12 crystals that contain tin listed. Their density, formation energy and mean nearest-neighbour distance were calculated with PET-OMAD-S, run in UPET 0.3.1.

| crystal | structure | density (g/cm³) | formation energy (eV/atom) | mean nearest-neighbour distance (Å) |
|---|---|---|---|---|
| MgSnC2N4 | C2/m | 3.515 | -0.24 | 1.51 |
| Si3GeSnC3 | R3m | 4.642 | 0.34 | 1.98 |
| Si5Sn | Imm2 | 3.256 | 0.07 | 2.38 |
| Si3Sn5 | P-43m | 4.893 | 0.13 | 2.64 |
| SiGe2Sn2Pb3 | Fmm2 | 6.744 | 0.22 | 2.68 |
| MgSn2SeS2 | I4/mmm | 4.920 | -0.72 | 2.70 |
| SnBiSbS4 | I-4m2 | 5.604 | -0.30 | 2.75 |
| CdSnSb2 | R3m | 5.752 | 0.04 | 2.78 |
| TiWSn4 | Fdd2 | 9.403 | -0.10 | 2.81 |
| Lu3In2Pt3Sn | Amm2 | 13.238 | -1.00 | 2.81 |
| InCuSn | P4mm | 8.066 | 0.10 | 2.89 |
| AuSn2Sb2 | Pban | 8.906 | -0.01 | 2.90 |

- Most crystals here follow one pattern. The higher the density, the larger the mean nearest-neighbour distance. A few break it.
- One case that does not fit: SiGe2Sn2Pb3 against SnBiSbS4. The density of SiGe2Sn2Pb3 is higher (6.744 g/cm³ against 5.604 g/cm³). Its mean nearest-neighbour distance is smaller (2.68 Å against 2.75 Å).
- For mean nearest-neighbour distance, AuSn2Sb2 is at the top with 2.90 Å and MgSnC2N4 at the bottom with 1.51 Å.